## Computed Fermi velocity, mean nearest-neighbour distance, formation energy and density of states near the Fermi level for crystals of space group P-6m2

Listed below are the Fermi velocity, mean nearest-neighbour distance, formation energy and density of states near the Fermi level of 9 crystals of space group P-6m2, as calculated with PBEsol in GPAW 26.7.0.

```
crystal  mean Fermi velocity (×10⁵ m/s)  mean nearest-neighbour distance (Å)  formation energy (eV/atom)  DOS within 0.2 eV of the Fermi level (states/eV per atom)
Cu3Au                             10.23                                2.557                       0.083                                                        0.3
WMoC2                              5.43                                2.184                      −0.235                                                        0.2
Cd2AsI                             5.18                                2.880                      −0.174                                                        0.2
SrAlGa                             4.73                                2.844                      −0.357                                                        0.5
Ni2AuSn                            4.54                                2.513                      −0.002                                                        0.5
TlBiS2                             3.55                                2.809                      −0.113                                                        0.3
Mn2SbAs                            3.15                                2.541                      −0.064                                                        0.7
BaLu2Hf                            2.95                                3.237                       0.235                                                        1.0
BaLu2Zr                            2.56                                3.261                       0.222                                                        1.2
```

An inverse relation between density of states near the Fermi level and Fermi velocity is seen: the crystals with a higher density of states near the Fermi level mostly show a lower Fermi velocity. One deviation is seen for Cu3Au compared with Cd2AsI: the density of states near the Fermi level is higher for Cu3Au (0.3 states/eV per atom) than for Cd2AsI (0.2 states/eV per atom), whereas the Fermi velocity of Cu3Au (10.23 ×10⁵ m/s) is higher than that of Cd2AsI (5.18 ×10⁵ m/s). The tendency is also broken by SrAlGa and TlBiS2. The density of states near the Fermi level of SrAlGa (0.5 states/eV per atom) is higher than that of TlBiS2 (0.3 states/eV per atom), but the Fermi velocity of SrAlGa (4.73 ×10⁵ m/s) is higher than the 3.55 ×10⁵ m/s reported for TlBiS2.